**Films with (110) faces: calculated work function and density of states near the Fermi level**

All entries in the table below, the work function and density of states near the Fermi level of 7 films with (110) faces, are results of calculations with rev-vdW-DF2 performed in VASP 6.6.1. These calculations start from structures previously relaxed with PBEsol.

| crystal | crystal structure | film | work function (eV) | DOS within 0.2 eV of the Fermi level (states/eV per atom) |
|---|---|---|---|---|
| Ra(110) | – | 11 Å, Ra at the surface | 2.53 | 1.01 |
| Ti4CO(110) | – | 7 Å, Ti at the surface | 3.54 | 1.24 |
| RaMo2(110) | – | 11 Å, Mo at the surface | 3.96 | 1.00 |
| SiSn3(110) | I-42d | 11.2 Å | 4.37 | 0.39 |
| Ni2SiGe(110) | Pmc2_1 | 8.7 Å | 4.83 | 0.37 |
| Pd2Ir7Ru5Si14(110) | – | 15 Å, Pd at the surface | 4.95 | 0.55 |
| Fe5Os2Si7(110) | – | 14 Å, Os at the surface | 4.98 | 0.38 |

The density of states near the Fermi level spans a range from 0.37 states/eV per atom for Ni2SiGe(110) to 1.24 states/eV per atom for Ti4CO(110). There is a general tendency for the density of states near the Fermi level to be lower where the work function is larger. Compare Ti4CO(110) with Ra(110). Although Ti4CO(110) has the larger work function (3.54 eV versus 2.53 eV), its density of states near the Fermi level of 1.24 states/eV per atom is higher than that of Ra(110), which is 1.01 states/eV per atom.